**Computed change in volume per atom, density of states near the Fermi level, substitution energy and distance to the site's neighbours of point defects in crystals that contain hydrogen**

This table lists the change in volume per atom, density of states near the Fermi level, substitution energy and distance to the site's neighbours of 10 point defects in crystals that contain hydrogen, as calculated with PBEsol in VASP.

| crystal | crystal structure | defect | change in volume (%) | DOS within 0.4 eV of the Fermi level (states/eV per atom) | substitution energy (eV) | mean distance to neighbours (Å) |
|---|---|---|---|---|---|---|
| CaNiH3 | cubic perovskite | Mg-doped, cell of 35 atoms | −2.02 | 0.161 | 1.5 | 2.45 |
| InH2F | P4/mmm | O-doped, cell of 32 atoms | −1.63 | 0.117 | 2.8 | 2.01 |
| CaCuH3 | cubic perovskite | Co-doped, cell of 40 atoms | −1.09 | 0.125 | −0.9 | 1.66 |
| NaZnH3 | cubic perovskite | Mg-doped, cell of 40 atoms | −0.47 | 0.040 | 0.5 | 2.49 |
| Li4RhH4 | I4/m | Ir-doped, cell of 36 atoms | 0.40 | 0.137 | 0.1 | 1.70 |
| Y2H2C | P-3m1 | B-doped, cell of 30 atoms | 1.19 | 0.347 | 1.6 | 2.59 |
| ZrGaH3 | Cmcm | F-doped, cell of 30 atoms | 3.15 | 0.201 | −2.8 | 2.19 |
| TiNbH4 | R-3m | Zr-doped, cell of 24 atoms | 3.28 | 0.385 | −0.1 | 2.03 |
| TiH2 | fluorite | N-doped, cell of 24 atoms | 3.71 | 0.393 | −1.0 | 1.90 |
| ZrTiH4 | C2/m | Bi-doped, cell of 24 atoms | 5.18 | 0.382 | 4.4 | 2.58 |

The table shows a tendency for a larger change in volume per atom to go along with a higher density of states near the Fermi level. Compared with Mg-doped CaNiH3, Mg-doped NaZnH3 has the larger change in volume per atom (−0.47 % against −2.02 %), yet its density of states near the Fermi level, at 0.040 states/eV per atom against 0.161 states/eV per atom, is lower. Defect energies refer to neutral defects and to atoms exchanged with the pure elements.